This table gives the band gaps for 7 crystals that contain tellurium. The values come from calculations with r2SCAN, done in VASP. Before these calculations, the structures were relaxed with PBEsol. Unlike the other columns, the mean atomic mass comes from the formula alone.

\begin{tabular}{lrrr}
\hline
crystal & structure & mean atomic mass (u) & band gap (eV) \\
\hline
FeTe2 & Pnnm & 103.68 & 0.405 \\
AuSbTe2O8 & P2 & 58.49 & 0.932 \\
NaAuTe & P6\_3/mmc & 115.85 & 0.000 \\
WMo2TeO12 & P4 & 43.46 & 0.986 \\
Sr2NiTeO6 & C2/m & 45.75 & 1.708 \\
GaIn2FeTe6 & P-6m2 & 112.08 & 0.000 \\
Zn3Te2Se & P-3m1 & 88.39 & 0.000 \\
\hline
\end{tabular}

The mean band gap is 1.209 eV for the 3 crystals that contain oxygen. It is 0.101 eV for the remaining crystals. The mean atomic mass and the band gap tend to move in opposite directions. Where the mean atomic mass is higher, the band gap is mostly smaller. The tendency fails for FeTe2 and Zn3Te2Se. Of the two, FeTe2 has the higher mean atomic mass, with 103.68 u against 88.39 u. But the band gap of FeTe2 is larger: 0.405 eV against 0.000 eV.